Calculated distance to the site's neighbours, maximum atomic spin moment and maximum gap near the Fermi level are given for 10 cobalt-doped crystals. The calculations used r2SCAN and were run in VASP 6.6.1.

<table>
<tr><th>crystal</th><th>crystal structure</th><th>defect</th><th>mean distance to neighbours (Å)</th><th>max. spin moment of an atom (μB)</th><th>max. gap near the Fermi level (eV)</th></tr>
<tr><td>LiIO3</td><td>P6_3</td><td>Co-doped, cell of 30 atoms</td><td>2.13</td><td>2.0</td><td>2.38</td></tr>
<tr><td>Ti2GaCuO6</td><td>R3</td><td>Co-doped, cell of 40 atoms</td><td>2.11</td><td>2.2</td><td>0.63</td></tr>
<tr><td>MgCO3</td><td>R-3c</td><td>Co-doped, cell of 40 atoms</td><td>2.11</td><td>2.7</td><td>1.90</td></tr>
<tr><td>BiFeO3</td><td>R3c</td><td>Co-doped, cell of 30 atoms</td><td>2.03</td><td>4.0</td><td>0.58</td></tr>
<tr><td>LaCrO3</td><td>R-3c</td><td>Co-doped, cell of 40 atoms</td><td>2.00</td><td>2.9</td><td>1.19</td></tr>
<tr><td>FeBO3</td><td>R-3c</td><td>Co-doped, cell of 40 atoms</td><td>1.98</td><td>4.1</td><td>0.83</td></tr>
<tr><td>SnO2</td><td>P4_2/mnm</td><td>Co-doped, cell of 24 atoms</td><td>1.93</td><td>0.9</td><td>0.73</td></tr>
<tr><td>InCuO2</td><td>R-3m</td><td>Co-doped, cell of 28 atoms</td><td>1.82</td><td>2.1</td><td>0.26</td></tr>
<tr><td>LiBO2</td><td>I-42d</td><td>Co-doped, cell of 32 atoms</td><td>1.81</td><td>2.9</td><td>3.61</td></tr>
<tr><td>SrCaOsH6</td><td>F-43m</td><td>Co-doped, cell of 36 atoms</td><td>1.60</td><td>0.6</td><td>1.80</td></tr>
</table>

In this table the distance to the site's neighbours is largest for Co-doped LiIO3 and smallest for Co-doped SrCaOsH6, with values of 2.13 Å and 1.60 Å. The maximum atomic spin moment and the distance to the site's neighbours show no consistent trend with respect to each other here.